## A table of band gap, surface energy, ionisation energy and electron affinity for films that contain tellurium

The table below gives the band gap, surface energy, ionisation energy and electron affinity for 10 films that contain tellurium. All numbers come from PBEsol calculations run in VASP.

| crystal | crystal structure | film | band gap (eV) | surface energy (J/m²) | ionisation energy (eV) | electron affinity (eV) |
|---|---|---|---|---|---|---|
| MgTe(10-10) | wurtzite | 11.9 Å | 2.438 | 0.33 | 5.88 | 3.445 |
| ZnTe(11-20) | wurtzite | 12.8 Å | 1.831 | 0.30 | 5.22 | 3.391 |
| MgHg2Te2S(11-20) | P3m1 | 4.5 Å | 1.700 | 0.18 | 5.48 | 3.783 |
| GaAgTeSe(010) | Cc | 8.6 Å | 1.283 | 0.32 | 5.36 | 4.077 |
| GaCuTeSe(010) | Cc | 8.2 Å | 1.005 | 0.39 | 5.03 | 4.027 |
| Cd4HgTe5(100) | I-4 | 10.3 Å | 0.984 | 0.48 | 5.15 | 4.170 |
| MgTe3(100) | P-42_1m | 3.9 Å | 0.913 | 0.30 | 4.88 | 3.962 |
| Cd2Hg3Te4Se(100) | Imm2 | 9.1 Å | 0.858 | 0.21 | 5.11 | 4.254 |
| RbHfAgTe3(001) | P2_1/m | 10.0 Å | 0.752 | 0.28 | 5.03 | 4.281 |
| ZnHg2Te2S(010) | Imm2 | 8.8 Å | 0.491 | 0.21 | 4.87 | 4.375 |

The band gap ranges from 0.491 eV for ZnHg2Te2S(010) to 2.438 eV for MgTe(10-10). Crystals with a larger electron affinity tend to have a smaller band gap. This is a general trend and not a strict rule. The trend does not hold for GaAgTeSe(010) and MgTe3(100). GaAgTeSe(010) has an electron affinity of 4.077 eV, while MgTe3(100) has 3.962 eV. However, GaAgTeSe(010) has a band gap of 1.283 eV, which is larger than the 0.913 eV of MgTe3(100). Of the crystals in the table, 3 contain magnesium. Their mean band gap is 1.684 eV. The mean band gap of all others is 1.029 eV.